## Crystals of space group I-4: mean nearest-neighbour distance and band gap

Below are the mean nearest-neighbour distance and band gap of 13 crystals of space group I-4. They come from rev-vdW-DF2 calculations in CP2K.

```
crystal     mean nearest-neighbour distance (Å)  band gap (eV)
Si5GeN8                                  1.7578            3.5
HfSi5N8                                  1.7653            3.4
ZrSi5N8                                  1.7663            3.3
Ge5SnN8                                  1.8819            1.1
Al2CdS4                                  2.3141            2.7
LiZnPSe4                                 2.3313            1.3
Cu2ZnSnS4                                2.3412            0.0
Cu2ZnSnSe4                               2.4681            0.0
ZnAlInSe4                                2.4699            1.3
ZnCdSn2As4                               2.5720            0.0
LiZnPTe4                                 2.5786            0.2
GaIn2SbAs4                               2.6116            0.0
ZnGaInTe4                                2.7110            0.9
```

With similar mean nearest-neighbour distances of 2.3141 Å and 2.3412 Å, Al2CdS4 and Cu2ZnSnS4 still differ in band gap, at 2.7 eV and 0.0 eV. The band gap largely runs against the mean nearest-neighbour distance. Crystals with a larger mean nearest-neighbour distance mostly show a smaller band gap. Compare ZnGaInTe4 with Cu2ZnSnS4. The mean nearest-neighbour distance of ZnGaInTe4 is larger, at 2.7110 Å against 2.3412 Å. But its band gap is larger, at 0.9 eV against 0.0 eV. LiZnPTe4 and Cu2ZnSnSe4 form another counterexample. The mean nearest-neighbour distance of LiZnPTe4 is larger (2.5786 Å against 2.4681 Å), while its band gap is larger (0.2 eV against 0.0 eV). On average, the band gap is 3.4 eV for the 3 crystals that contain silicon. For the rest, it is 0.8 eV.